### Calculated layer spacing and minimum direct gap of sheets that contain bromine

For 13 sheets that contain bromine, we calculated the layer spacing and minimum direct gap with PBE+D3(BJ), using GPAW, and the results are collected in the table below.

```
crystal                       form  layer spacing (Å)  minimum direct gap (eV)
Hf2IBrN2    turned 180°, I over Hf              10.10                      1.9
Nb3Br8                    2 layers               6.46                      0.2
PtPBr                     2 layers               6.04                      1.6
BiSbBr6                   2 layers               6.45                      2.5
ZrBrN         parallel, Br over Zr               9.76                      2.0
TiPbBr6                   2 layers               5.93                      1.4
ScVAs2Br2                 2 layers               6.15                      0.5
ScNbP2Br2                 2 layers               5.83                      1.0
Zn2PBr      turned 180°, Br over P               7.23                      0.2
SbBr3                     2 layers               6.45                      2.4
ZnGeBr6                   3 layers               6.17                      1.4
Pt2PBr                    2 layers               6.45                      0.7
ZrAsBr     turned 180°, As over Br               6.72                      1.3
```

The data give no clear sign that the layer spacing depends on the minimum direct gap in this set.